# Calculated effective electron mass and band gap of crystals of space group Pmm2

Listed here are effective electron mass and band gap for 6 crystals of space group Pmm2. The values were obtained from calculations with LDA in CP2K 2026.2. Structural relaxation had been carried out separately, with PBE+D3(BJ), prior to these calculations. The mean atomic mass is not a calculated result. It follows directly from the chemical formula.

| crystal | mean atomic mass (u) | electron mass (mₑ) | band gap (eV) |
|---|---|---|---|
| Al3GaB4N8 | 19.12 | 0.7 | 2.362 |
| ZnSnO2 | 54.02 | 0.6 | 1.290 |
| Al3InB4N8 | 21.94 | 0.6 | 0.537 |
| AlB7N8 | 13.42 | 0.6 | 2.062 |
| ZnSn3O4 | 60.69 | 0.5 | 0.614 |
| B4PN3 | 14.53 | 0.3 | 0.492 |

Al3GaB4N8 shows the largest effective electron mass of the table and B4PN3 the smallest. Crystals with a larger effective electron mass mostly have a larger band gap as well. An exception is seen for Al3InB4N8 and ZnSn3O4: Al3InB4N8 has the larger effective electron mass of the two (0.6 mₑ against 0.5 mₑ), yet its band gap is smaller (0.537 eV against 0.614 eV). The 3 crystals that contain aluminium have a mean effective electron mass of 0.6 mₑ, against 0.5 mₑ for the remaining crystals. With LDA, band gaps are usually obtained smaller than measured.